# Calculated density and mean nearest-neighbour distance for crystals that contain cadmium

The density and mean nearest-neighbour distance of 13 crystals that contain cadmium were computed at the rev-vdW-DF2 level with CP2K 2026.2. The table below collects the results.

```
crystal               density (g/cm³)  mean nearest-neighbour distance (Å)
AlGaCdS4 (I-4)                  3.535                                 2.32
CdPSe3 (R-3)                    5.010                                 2.36
ZnCdSe2 (R3m)                   5.254                                 2.54
ZnCdSe2 (P-4m2)                 5.270                                 2.54
ZnCdSn2As4 (I-4)                5.292                                 2.57
CdSe (zinc blende)              5.365                                 2.68
ScCd (CsCl type)                5.991                                 3.05
Cd3As2 (Pn-3m)                  5.998                                 2.80
Zn2CdHgTe2Se2 (Pmm2)            6.007                                 2.61
HgCdSe2 (P3m1)                  6.461                                 2.69
Cd4SnTe4Se (R3m)                6.703                                 3.03
TaGaCd2Bi4 (Pmm2)               7.447                                 2.80
Cd3Pd2 (P-3m1)                  9.088                                 2.76
```

The calculated density was highest for Cd3Pd2 (9.088 g/cm³) and lowest for AlGaCdS4 (3.535 g/cm³). Crystals with a larger mean nearest-neighbour distance mostly had a higher density as well. Against this tendency, the density of ScCd (5.991 g/cm³) was lower than that of Cd3Pd2 (9.088 g/cm³), even though its mean nearest-neighbour distance was larger (3.05 Å against 2.76 Å). Another exception was found for Cd3As2 and HgCdSe2. The mean nearest-neighbour distance of Cd3As2, 2.80 Å, was larger than that of HgCdSe2, 2.69 Å, but the density of Cd3As2, 5.998 g/cm³, was lower than that of HgCdSe2, 6.461 g/cm³.